**Band gaps of crystals of four elements**

Listed are 8 crystals of four elements with their band gaps, as calculated with PBEsol in CP2K. Structural relaxation preceded these calculations and was done with r2SCAN. The mean atomic mass is not a calculated result but follows from the formula.

```
crystal     structure  band gap (eV)  mean atomic mass (u)
Ta3Nb3As5P         Cm          0.000                 102.3
LuCoCuP2        I-4m2          0.000                  71.9
HfTaNb2O8        Pmmm          0.000                  56.1
Rb8SiGeO8          P1          2.388                  50.7
TiRu2CN2       I4/mmm          0.000                  48.3
NaAuH2S2           Pm          1.049                  47.7
Li2TaNbO6          R3          3.627                  38.4
Ca2LiReO6       Fm-3m          1.683                  36.9
```

Of the crystals listed, 4 contain oxygen. Their mean band gap is 1.924 eV, compared with 0.262 eV for the others. A higher mean atomic mass generally goes with a smaller band gap in this set. An exception: the mean atomic mass of Rb8SiGeO8 is higher than that of NaAuH2S2 (50.7 u against 47.7 u), whereas its band gap is larger (2.388 eV against 1.049 eV). As is usual for PBEsol, the calculated band gaps tend to fall below measured values.